**Computed values for crystals of space group I-42d that contain arsenic: lattice parameter c, Young's modulus and elastic constant C44**

Using PET-OMAD-S as implemented in UPET, the lattice parameter c, Young's modulus and elastic constant C44 were computed for 11 crystals of space group I-42d that contain arsenic. The table summarizes these values.

```
crystal  c (Å)  Young's modulus (GPa)  C44 (GPa)
MgSiAs2  10.69                  61.91       37.8
MgSnAs2  11.91                  53.78       28.6
Al2AsP   11.14                  99.63       51.3
In2AsP   11.95                  74.01       39.0
BeSnAs2  11.25                  91.38       46.9
CuAsN2    8.45                 168.30       80.8
ZnGeAs2  11.19                  93.02       47.3
CdSiAs2  10.99                  80.81       40.8
ZnSiAs2  10.94                 108.83       57.8
GaAlAs2  11.35                  92.98       48.5
BSi2As    9.97                 180.40       95.2
```

The highest elastic constant C44 in the table belongs to BSi2As (95.2 GPa), while MgSnAs2 has the lowest (28.6 GPa). The elastic constant C44 and the Young's modulus tend to rise together: most crystals with a higher elastic constant C44 also have a higher Young's modulus. Not every pair follows this rule. With 48.5 GPa against 47.3 GPa, GaAlAs2 has a higher elastic constant C44 than ZnGeAs2, but its Young's modulus is lower: 92.98 GPa compared with 93.02 GPa.